Each row of the table is one of 9 films that contain molybdenum. The columns give the work function and mean nearest-neighbour distance from r2SCAN calculations. VASP was used for all of them.

```
crystal,crystal structure,film,work function (eV),mean nearest-neighbour distance (Å)
TiMoN(110),I4_1md,7.4 Å,3.455,1.988
Nb3MoCN2(100),I4mm,10.9 Å,3.448,2.111
Nb2MoSi6(001),C222,13.1 Å,3.872,2.548
Zr3Ru2MoSi3(010),Amm2,17.7 Å,3.933,2.570
WMo(010),Cmme,4.5 Å,4.511,2.586
TiMo(010),Cmmm,4.6 Å,4.684,2.637
W3Mo4(110),C2/m,12.9 Å,4.358,2.645
TaWMo(010),Amm2,9.0 Å,4.660,2.715
Pt2Mo(001),Immm,4.1 Å,5.718,2.763
```

The work function is largest for Pt2Mo(001) (5.718 eV). It is smallest for Nb3MoCN2(100) (3.448 eV). The work function and the mean nearest-neighbour distance tend to go together. A larger work function mostly comes with a larger mean nearest-neighbour distance. Compare TiMoN(110) with Nb3MoCN2(100). The work function of TiMoN(110) is larger, 3.455 eV against 3.448 eV. But the mean nearest-neighbour distance of TiMoN(110) is smaller, 1.988 Å against 2.111 Å.